# A table of surface energy, work function and density of states near the Fermi level for films that contain carbon

We worked through 6 films that contain carbon in SIESTA, computing the surface energy, work function and density of states near the Fermi level of each with LDA, and the results went into the table below.

| crystal | crystal structure | film | surface energy (J/m²) | work function (eV) | DOS within 0.2 eV of the Fermi level (states/eV per atom) |
|---|---|---|---|---|---|
| TaC(001) | rock salt | 13.4 Å | 2.02 | 3.817 | 0.264 |
| Ta2VC3(001) | Immm | 18.3 Å | 4.17 | 3.994 | 0.502 |
| TaMoC2(11-20) | P-6m2 | 8.8 Å | 3.65 | 3.946 | 0.536 |
| NbC(110) | zinc blende | 5.1 Å | 2.40 | 4.017 | 0.614 |
| Hf4CN(100) | Cmmm | 7.6 Å | 2.88 | 3.331 | 0.740 |
| NbVC(11-20) | P3m1 | 7.6 Å | 3.63 | 3.261 | 0.789 |

The highest surface energy in the table belonged to Ta2VC3(001) (4.17 J/m²), and the lowest surface energy belonged to TaC(001) (2.02 J/m²). The surface energies and densities of states near the Fermi level in the table did not line up in any clear way. With almost equal surface energies (3.65 J/m² for TaMoC2(11-20), 3.63 J/m² for NbVC(11-20)), the two still differed clearly in density of states near the Fermi level, 0.536 states/eV per atom against 0.789 states/eV per atom.